For 9 crystals that contain platinum, the minimum optical phonon frequency, minimum direct gap, density and maximum zone-centre phonon frequency without LO shift given here were computed at the rVV10 level using the unnamed plane-wave code.

| crystal | structure | min. optical phonon at Γ (cm⁻¹) | minimum direct gap (eV) | density (g/cm³) | max. phonon at Γ, no LO shift (cm⁻¹) |
|---|---|---|---|---|---|
| PtIClO8 | R3 | -57.8 | 0.4 | 4.949 | 1132.7 |
| PtSn3S8 | P-3m1 | 19.7 | 1.2 | 4.990 | 336.2 |
| PtSnS4 | P-3m1 | 30.6 | 1.2 | 5.736 | 331.0 |
| ZrPtS4 | C2/m | -110.4 | 0.7 | 5.356 | 329.7 |
| ZrPt3S8 | P-3m1 | -109.8 | 0.7 | 6.325 | 328.0 |
| ZrPtS4 | P2/m | -106.8 | 0.8 | 5.432 | 326.3 |
| PtS2 | CdI2 type | 275.0 | 0.7 | 7.515 | 318.9 |
| PtSnS4 | P2/m | 97.5 | 1.1 | 5.743 | 316.0 |
| Pt3SnSe4S4 | P2/m | 29.7 | 0.6 | 7.339 | 310.4 |

The maximum zone-centre phonon frequencies without LO shift and densities broadly run against each other: where the maximum zone-centre phonon frequency without LO shift is higher, the density is mostly lower. A case that does not fit is the comparison of PtSnS4 (P-3m1) (maximum zone-centre phonon frequency without LO shift 331.0 cm⁻¹, density 5.736 g/cm³) with ZrPtS4 (C2/m) (maximum zone-centre phonon frequency without LO shift 329.7 cm⁻¹, density 5.356 g/cm³), where the higher maximum zone-centre phonon frequency without LO shift is accompanied by a higher density. PtS2 and PtSnS4 (P2/m) have nearly the same maximum zone-centre phonon frequency without LO shift (318.9 cm⁻¹ and 316.0 cm⁻¹) but clearly different densities (7.515 g/cm³ and 5.743 g/cm³).

Negative entries in the phonon frequency table should be read as imaginary frequencies, and they indicate that the structure is not stable in this form.